For this report, the formation energy and density of 15 crystals that contain lead were calculated with LDA using SIESTA, and the results are collected in the following table. Since LDA usually gives slightly smaller volumes than measured, the densities obtained with it tend to be slightly too high.

| crystal | structure | formation energy (eV/atom) | density (g/cm³) |
|---|---|---|---|
| AgPb | P4/mmm | 0.1481 | 11.9 |
| ZnPbS2 | R-3m | −0.6029 | 7.0 |
| Sn2Pb2P2BrCl | P2/m | −0.5337 | 6.6 |
| AlGa3Pb2O8 | P1 | −2.1108 | 6.5 |
| Ge5Sn2Pb | P3m1 | 0.1131 | 6.1 |
| SnPb4Se5 | I4/mmm | −0.5671 | 8.0 |
| SrFePbBi | I4/mmm | −0.0752 | 9.0 |
| SnPbO2 | P2_1/m | −1.4177 | 8.1 |
| Ag2PbAsP | P4mm | 0.2828 | 7.6 |
| Pb2Bi2Te5 | P-3m1 | −0.2391 | 8.1 |
| TaSnPbC | P3m1 | 0.6298 | 10.6 |
| SrHf2PbO6 | P4_2/mcm | −3.4386 | 9.4 |
| SiSnPbC | P3m1 | 0.3807 | 7.8 |
| Pb4P2Te2S5 | R-3m | −0.4465 | 6.9 |
| ZnPb2TeSe2 | Immm | −0.3835 | 8.1 |

The two ends of the range of density are AgPb, with the highest density of 11.9 g/cm³, and Ge5Sn2Pb, with the lowest density of 6.1 g/cm³. Comparing the density with the formation energy, no clear relation between the two can be seen for these crystals.